Listed below are the density, formation energy and mean nearest-neighbour distance of 11 crystals that contain beryllium, as obtained from calculations at the SevenNet-0 level with SevenNet.

| crystal | density (g/cm³) | formation energy (eV/atom) | mean nearest-neighbour distance (Å) |
|---|---|---|---|
| KBe2BO3F2 (R32) | 2.309 | -2.870 | 1.61 |
| Be2SeS (P-4m2) | 3.382 | -0.933 | 2.15 |
| MgBe4Cu (F-43m) | 3.392 | -0.027 | 2.30 |
| ZnBe3SO3 (Pm) | 3.531 | -1.861 | 1.72 |
| BeIn2P2S (P-6m2) | 3.987 | -0.064 | 2.34 |
| ZnBeS2 (R-3m) | 3.990 | -0.513 | 2.39 |
| LiBeAgS2 (I-4m2) | 3.997 | -0.562 | 2.39 |
| Be4Se3O (P-43m) | 4.203 | -1.039 | 1.94 |
| Be4Te3O (P-43m) | 5.160 | -0.700 | 1.99 |
| BeFeCoSi (F-43m) | 6.482 | -0.516 | 2.33 |
| ZnBeHg2Te4 (Pmm2) | 6.625 | -0.289 | 2.62 |

MgBe4Cu shows the highest formation energy in the set, -0.027 eV/atom, while the lowest formation energy, -2.870 eV/atom, is found for KBe2BO3F2. A positive relation between formation energy and mean nearest-neighbour distance is apparent. Crystals whose formation energy is higher generally have a larger mean nearest-neighbour distance, though not in every case.

An exception is MgBe4Cu. Its formation energy (-0.027 eV/atom) is higher than that of LiBeAgS2 (-0.562 eV/atom), yet its mean nearest-neighbour distance, 2.30 Å, is smaller than the 2.39 Å of LiBeAgS2. Of the crystals in the table, 4 contain oxygen. Their formation energy averages -1.617 eV/atom, against -0.415 eV/atom for the others.

Calculations of this type leave open whether all of these crystals can be made. Several of them exist only on paper.